Isotopically pure lattice thermal conductivity at 300 K and mean nearest-neighbour distance: results for crystals of space group P3m1 that contain phosphorus

Here are the calculated isotopically pure lattice thermal conductivity at 300 K and mean nearest-neighbour distance of 15 crystals of space group P3m1 that contain phosphorus. Method: PBEsol, run in VASP 6.6.1.

| crystal | lattice thermal conductivity at 300 K, single isotopes (W/(m K)) | mean nearest-neighbour distance (Å) |
|---|---|---|
| B8PN7 | 266.1 | 1.5980 |
| AlBP2 | 55.6 | 2.0801 |
| Al2BSbP2 | 55.2 | 2.2196 |
| AlGa2P3 | 51.3 | 2.3575 |
| Ga3AsP2 | 39.6 | 2.3676 |
| Al3Ga3AsP5 | 38.6 | 2.3700 |
| Ga3SbP2 | 21.2 | 2.3957 |
| AlGa2As2P | 31.2 | 2.4065 |
| Al2GaAs2P | 31.2 | 2.4115 |
| Ga3SbAsP | 18.9 | 2.4338 |
| GaIn2P3 | 34.2 | 2.4468 |
| Al2In2AsP3 | 28.0 | 2.4497 |
| Ga2InAs2P | 16.0 | 2.4525 |
| Al2InAs2P | 17.3 | 2.4570 |
| AlGa2Sb2P | 19.0 | 2.5039 |

The isotopically pure lattice thermal conductivity at 300 K and the mean nearest-neighbour distance mostly run against each other: a higher isotopically pure lattice thermal conductivity at 300 K usually means a smaller mean nearest-neighbour distance. GaIn2P3 and Ga3SbP2 break the trend. With 34.2 W/(m K), the isotopically pure lattice thermal conductivity at 300 K of GaIn2P3 is higher than the 21.2 W/(m K) of Ga3SbP2. The mean nearest-neighbour distance of GaIn2P3 is larger, though: 2.4468 Å against 2.3957 Å.